Below are 9 crystals of two elements with their Fermi velocity, density and volume per atom. The values come from vdW-DF-C09 calculations in SIESTA. The mean atomic mass is fixed by the formula and is not an output of the calculations.

| crystal | structure | mean Fermi velocity (×10⁵ m/s) | density (g/cm³) | mean atomic mass (u) | volume per atom (Å³) |
|---|---|---|---|---|---|
| FePt | R-3m | 4.3 | 15.2 | 125.5 | 13.68 |
| AlIr | CsCl type | 4.4 | 13.4 | 109.6 | 13.55 |
| CoTe2 | CdI2 type | 5.1 | 7.8 | 104.7 | 22.35 |
| GaSe | zinc blende | 4.4 | 4.2 | 74.3 | 29.23 |
| MgRh | CsCl type | 6.1 | 7.1 | 63.6 | 14.87 |
| VZn3 | Cu3Au type | 3.8 | 7.8 | 61.8 | 13.18 |
| CoCu | Cmmm | 3.1 | 9.2 | 61.2 | 11.01 |
| MoC | zinc blende | 3.8 | 7.1 | 54.0 | 12.70 |
| SiGe | NiAs type | 11.8 | 4.6 | 50.4 | 18.32 |

On the whole, the Fermi velocity is higher where the volume per atom is larger. GaSe and MgRh go against this: GaSe has the larger volume per atom (29.23 Å³ against 14.87 Å³), yet its Fermi velocity is lower (4.4 ×10⁵ m/s against 6.1 ×10⁵ m/s). The largest volume per atom belongs to GaSe (29.23 Å³) and the smallest to CoCu (11.01 Å³).